Calculated lattice parameter a and band gap for crystals of space group I4_1md that contain oxygen

The table lists lattice parameter a and band gap for 10 crystals of space group I4_1md that contain oxygen. We compute every value with LDA, running SIESTA 5.4.2.

```
crystal,a (Å),band gap (eV)
IrRuO4,6.2553,0.00
VSiO4,6.0201,0.00
GaIrO4,6.2786,0.00
HfVO4,6.5371,0.00
AlIrO4,6.1941,0.00
TiSiO4,6.1210,1.43
SnSiO4,6.3312,2.23
HfTiO4,6.5933,2.35
SiGeO4,6.0444,2.91
HfSiO4,6.3257,3.13
```

- We find no clear link between lattice parameter a and band gap across this table.
- Among these crystals, 3 contain hafnium. Their lattice parameter a averages 6.4854 Å, compared with 6.1778 Å for the others.
- Of all these crystals, VSiO4 shows the smallest lattice parameter a at 6.0201 Å, while HfTiO4 reaches 6.5933 Å, the largest lattice parameter a here.